### How crystals of space group C2/m compare in band gap and formation energy

Here are 6 crystals of space group C2/m with their band gap and formation energy. Every value comes from a PBEsol calculation run in GPAW.

```
crystal    band gap (eV)  formation energy (eV/atom)
HfTaNb2C4           0.00                       −0.76
OsSe4               0.00                       −0.05
Na6LiCuS4           2.08                       −0.97
Co6Ir               0.00                        0.05
RbK5F6              6.04                       −2.70
Pb4TeSe3            0.26                       −0.48
```

Look down the table and a trend appears: crystals whose band gap is larger usually have a formation energy that is lower. Compare Pb4TeSe3 with HfTaNb2C4. Pb4TeSe3 has a larger band gap, 0.26 eV against 0.00 eV, and still its formation energy, at −0.48 eV/atom, is higher than that of HfTaNb2C4, at −0.76 eV/atom.